Calculated bulk modulus, shear modulus and density of crystals that contain chlorine

This table lists the bulk modulus, shear modulus and density of 16 crystals that contain chlorine. All values were calculated with PET-OMAD-S+D3(BJ) in UPET 0.3.1.

\begin{tabular}{lrrrr}
\hline
crystal & structure & bulk modulus (GPa) & shear modulus (GPa) & density (g/cm³) \\
\hline
Be2BrCl3 & Cm & 13 & 8 & 2.59 \\
BeCl2 & Ibam & 13 & 7 & 2.13 \\
HfSnCl8 & P2 & 13 & 8 & 3.80 \\
HfSnCl8 & P-1 & 14 & 8 & 3.81 \\
Cs4Pb4BrCl11 & Pm & 21 & 9 & 4.92 \\
Mg2CdCl6 & C2/m & 25 & 14 & 3.16 \\
MgCdCl4 & C2/m & 25 & 13 & 3.47 \\
Cs2Pb2BrCl5 & I4/mmm & 26 & 10 & 4.45 \\
Mg2ZnCl6 & C2/m & 26 & 14 & 2.93 \\
CsRbAgSbCl6 & F-43m & 33 & 11 & 3.89 \\
Mg4AsBr3Cl2 & P-62m & 35 & 10 & 3.18 \\
Mg4AsCl5 & P-62m & 39 & 12 & 2.43 \\
SrCl2 & fluorite & 42 & 16 & 3.31 \\
Mg6P3BrCl2 & R32 & 55 & 18 & 2.44 \\
Zn2NCl & P3m1 & 58 & 15 & 4.77 \\
Zn2NCl & R3m & 58 & 15 & 4.77 \\
\hline
\end{tabular}

Cs4Pb4BrCl11 has the highest density in the table, at 4.92 g/cm³. The lowest density belongs to BeCl2, at 2.13 g/cm³. Sorting by density does not put the crystals in any recognisable order of bulk modulus. Of the crystals in the table, 3 contain caesium. Their density averages 4.42 g/cm³, while the other crystals average 3.29 g/cm³.